# Lattice parameter a and density in a set of crystals of space group P6_3mc that contain sulfur

I calculated the lattice parameter a and density of 7 crystals of space group P6_3mc that contain sulfur with PET-MAD-S 1.6+D3(BJ) in UPET 0.3.1 and list the results in the table below.

```
crystal   a (Å)  density (g/cm³)
SnSeS    3.7423             5.21
ZnIn2S4  3.8729             4.43
MgS      3.9905             2.09
WSeS     3.2347             8.48
WTeS     3.3255             8.99
MoTeS    3.3522             6.70
GaS      3.5745             3.95
```

- Of all entries, WTeS has the highest density (8.99 g/cm³) and MgS the lowest (2.09 g/cm³).
- In general, the density is lower where the lattice parameter a is larger, although the trend is not strict.
- An exception: SnSeS has a larger lattice parameter a than GaS (3.7423 Å against 3.5745 Å), yet its density of 5.21 g/cm³ is higher than the 3.95 g/cm³ of GaS.